## Table of defect formation energy and maximum gap near the Fermi level for point defects in crystals that contain sulfur

The table below lists the defect formation energy and maximum gap near the Fermi level of 12 point defects in crystals that contain sulfur, calculated with r2SCAN+rVV10 in VASP.

```
crystal	crystal structure	defect	defect formation energy (eV)	max. gap near the Fermi level (eV)
MgSnTeS	R3m	Te vacancy, cell of 27 atoms	1.708	0.37
PtSn2Se3S3	Cm	Se-on-S antisite (site 2 of 3), cell of 36 atoms	0.216	1.21
Mn2Ga2S5	P-3m1	H interstitial, cell of 37 atoms	1.151	0.26
CrPS4	C2/m	Cr vacancy, cell of 35 atoms	5.072	0.85
GeSnSeS	Pm	S vacancy (next to 1 Ge and 2 Sn), cell of 31 atoms	2.566	0.55
W2Mo2Te5Se2S	Cm	F interstitial, cell of 25 atoms	-1.564	0.72
HfPtSn2S8	P3m1	Sn-on-S antisite (site 7 of 8), cell of 36 atoms	2.114	0.28
GeSb2S4	R3m	Sb vacancy (site 2 of 2), cell of 27 atoms	0.524	0.28
Ge2Sn2Se3S	Pm	Se vacancy (site 3 of 6), cell of 31 atoms	2.599	0.27
PbSnS2	Amm2	S vacancy (5-fold site), cell of 23 atoms	2.425	0.50
CdSn5S6	Pm	S-on-Sn antisite (site 3 of 5), cell of 24 atoms	1.694	0.61
NiPS3	C2/m	S-on-Ni antisite, cell of 30 atoms	3.596	0.68
```

The maximum gap near the Fermi level is largest for the Se-on-S antisite in PtSn2Se3S3 and smallest for the H interstitial in Mn2Ga2S5, with values of 1.21 eV and 0.26 eV. In this table, the maximum gap near the Fermi level and the defect formation energy show no clear relation to each other.

Each defect is taken as neutral, and its energy is computed for atoms exchanged with the pure elements.